Table: band gap and maximum atomic orbital moment of crystals of four elements

Each row of the table is one of 9 crystals of four elements. The columns hold band gap and maximum atomic orbital moment, and these were computed in VASP with PBEsol+SOC. These results rest on structures relaxed with HSE06, which is another method than the one used here.

```
crystal	band gap (eV)	max. orbital moment of an atom (μB)
CoAg2SiTe4 (I-4)	0.00	0.19
InCoAgSe3 (Cm)	0.00	0.18
Al4CoAs4Se (R3m)	0.00	0.20
HfVSn2O8 (Immm)	0.00	0.04
Ba2LaRuO6 (R-3)	0.15	0.03
La2InFeO6 (R-3)	0.35	0.02
SrMnSO6 (P312)	0.83	0.02
SrMnTeO6 (P312)	1.17	0.02
SrMnWO6 (P312)	1.54	0.02
```

For the maximum atomic orbital moment, a mean of 0.19 μB holds for the 3 crystals that contain cobalt, and a mean of 0.03 μB for the others. For most crystals here, the band gap and the maximum atomic orbital moment change in opposite directions. A larger band gap usually comes with a smaller maximum atomic orbital moment.

Not every crystal in this list is known to be makeable. Calculations like these do not settle that question, and some of the crystals exist only on paper.